**Summary of maximum gap near the Fermi level and defect formation energy for point defects in crystals that contain arsenic**

For 12 point defects in crystals that contain arsenic we calculated the maximum gap near the Fermi level and defect formation energy with PBE in VASP. The values are set out in the following table.

```
crystal      crystal structure                                                      defect  max. gap near the Fermi level (eV)  defect formation energy (eV)
Al5GaAs4P2                  Cm                           As interstitial, cell of 37 atoms                                0.65                           3.4
Al4GaAs5                  Imm2           As-on-Al antisite (site 2 of 2), cell of 30 atoms                                0.59                           2.2
Tl3AsSe2S                   Cm                                Se vacancy, cell of 27 atoms                                0.51                           1.4
Al3GaSbAs2P               Amm2  Ga-on-Al antisite (next to 2 As and 2 P), cell of 32 atoms                                0.44                           0.4
GaAlAs2                   C222                  As vacancy (site 2 of 2), cell of 23 atoms                                0.40                           3.4
Ga3AlAs4                    Pm                           Li interstitial, cell of 33 atoms                                0.40                           0.2
AlGa2As3                    Pm                  Al vacancy (site 2 of 2), cell of 23 atoms                                0.39                           3.5
Al2Ga2AsP3                Pmm2            Al-on-P antisite (site 1 of 2), cell of 32 atoms                                0.32                           3.5
GaInAs2                    R3m        As vacancy (next to 1 Ga and 3 In), cell of 27 atoms                                0.28                           2.0
Mg3SbAs                   Pmm2                           Mg interstitial, cell of 31 atoms                                0.28                           0.6
GaIn4As5                  Imm2        As vacancy (next to 1 Ga and 3 In), cell of 29 atoms                                0.26                           2.4
RuOsAs4                   P2/m  As vacancy (next to 1 As, 1 Os and 2 Ru), cell of 23 atoms                                0.25                           3.4
```

No clear trend links defect formation energy with maximum gap near the Fermi level across these crystals. Splitting the table, the 7 crystals that contain aluminium give a mean maximum gap near the Fermi level of 0.46 eV and the others 0.32 eV. At the top of the range for maximum gap near the Fermi level is the As interstitial in Al5GaAs4P2, with 0.65 eV. At the bottom is the As vacancy in RuOsAs4, with 0.25 eV.